Films that contain fluorine: ionisation energy and band gap

The table below lists ionisation energy and band gap for 8 films that contain fluorine, all calculated at the LDA level with VASP. These results rest on structures relaxed earlier with PBE.

| crystal | crystal structure | film | ionisation energy (eV) | band gap (eV) |
|---|---|---|---|---|
| K2SiF6(110) | – | 12 Å, F at the surface | 8.62 | 6.64 |
| BaF2(111) | fluorite | 14.5 Å | 7.57 | 6.02 |
| SrF2(311) | fluorite | 10.6 Å | 7.25 | 5.38 |
| AgHF2(10-10) | R-3m | 8.9 Å | 6.72 | 0.76 |
| BaClF(100) | P4/nmm | 11.1 Å | 6.36 | 4.90 |
| KCaCO3F(11-20) | P-6m2 | 12.9 Å | 6.04 | 3.85 |
| Pb2PF(11-20) | R-3m | 4.2 Å | 4.33 | 1.02 |
| K2SiBrF5(110) | – | 12 Å, Br at the surface | 4.30 | 1.41 |

In general, the ionisation energy is higher where the band gap is larger, with some exceptions. The trend does not hold for KCaCO3F(11-20) and AgHF2(10-10). Although KCaCO3F(11-20) has the larger band gap (3.85 eV against 0.76 eV), its ionisation energy is lower: 6.04 eV against 6.72 eV. Ranked by band gap, K2SiF6(110) stands at the top with 6.64 eV and AgHF2(10-10) at the bottom with 0.76 eV.